Calculations with PBEsol in VASP yield the maximum zone-centre phonon frequency without LO shift and basal-plane thermal expansion coefficient at 300 K of 6 crystals of space group P3m1, which the table collects.

| crystal | max. phonon at Γ, no LO shift (cm⁻¹) | basal-plane thermal expansion coefficient at 300 K (×10⁻⁶/K) |
|---|---|---|
| TiSi3C4 | 852.9 | 2 |
| AlIn3P4 | 422.9 | 4 |
| AlGa3P4 | 443.1 | 4 |
| HgCdTe2 | 143.0 | 4 |
| Ga2PN | 561.6 | 8 |
| Al3P2N | 667.0 | 10 |

In this table, the maximum zone-centre phonon frequency without LO shift and the basal-plane thermal expansion coefficient at 300 K are not related in any clear way. No crystal here exceeds TiSi3C4 in maximum zone-centre phonon frequency without LO shift, and none falls below HgCdTe2.